For 10 crystals of space group Pmmm that contain nickel the table gives lattice parameter b, maximum atomic spin moment and lattice parameter a, each value calculated at the PBE+U level with VASP.

| crystal | b (Å) | max. spin moment of an atom (μB) | a (Å) |
|---|---|---|---|
| GdYNi10 | 4.88 | 6.9 | 3.96 |
| Sr3MgNi4O8 | 4.06 | 1.7 | 3.27 |
| Ba2LuNi3O7 | 3.96 | 1.7 | 3.84 |
| LaGdCo4Ni6 | 4.82 | 7.0 | 3.99 |
| Eu2Zn5Ni5 | 5.37 | 6.7 | 3.96 |
| Ba2YNi3O7 | 3.99 | 1.7 | 3.87 |
| Ba2LaNi3O7 | 4.04 | 1.7 | 3.93 |
| Eu2Ni5Cu5 | 5.08 | 6.7 | 3.99 |
| Ca2LuNi3O7 | 3.90 | 1.6 | 3.66 |
| SrCaNi2O4 | 4.07 | 1.8 | 3.31 |

Of all the crystals here, the maximum atomic spin moment is largest for LaGdCo4Ni6 (7.0 μB) and smallest for Ca2LuNi3O7 (1.6 μB). Looking across the table, a larger lattice parameter b tends to come with a larger maximum atomic spin moment. An exception is Eu2Zn5Ni5: its lattice parameter b is larger than that of LaGdCo4Ni6 (5.37 Å against 4.82 Å), yet its maximum atomic spin moment is smaller (6.7 μB against 7.0 μB). The 6 crystals that contain oxygen have a mean maximum atomic spin moment of 1.7 μB, while the others average 6.8 μB.